### Results for density and formation energy of crystals of three elements

This table contains 12 crystals of three elements. Their density and formation energy were computed in UPET 0.3.1 with PET-MAD-S 1.6.

```
crystal,structure,density (g/cm³),formation energy (eV/atom)
Al4AsP3,Cm,2.71,-0.7021
CaHfF6,Fm-3m,3.60,-4.1482
Sc3AlN4,P4/mmm,4.26,-1.9498
Ge3SeS2,I4/mmm,4.80,-0.1514
BaBrF,P4/nmm,5.13,-3.5284
Y2In3N5,Immm,7.32,-0.7640
ZnPbSe2,I4/mcm,7.55,-0.6176
TaNb6N7,P-6m2,9.08,-1.3669
PdPtTe2,R3m,9.78,-0.3420
InAuSn,I4mm,10.37,-0.0090
ThCu2Pb2,P4/nmm,11.51,-0.0821
Ag3Au3Sn2,R3m,12.34,0.0140
```

A tendency is seen for the formation energy to rise with the density: a higher density mostly goes with a higher formation energy. One exception is given by BaBrF, whose density (5.13 g/cm³) is higher than that of Al4AsP3 (2.71 g/cm³) while its formation energy (-3.5284 eV/atom) is lower than that of Al4AsP3 (-0.7021 eV/atom). The lowest formation energy was calculated for CaHfF6 and the highest for Ag3Au3Sn2, with values of -4.1482 eV/atom and 0.0140 eV/atom respectively.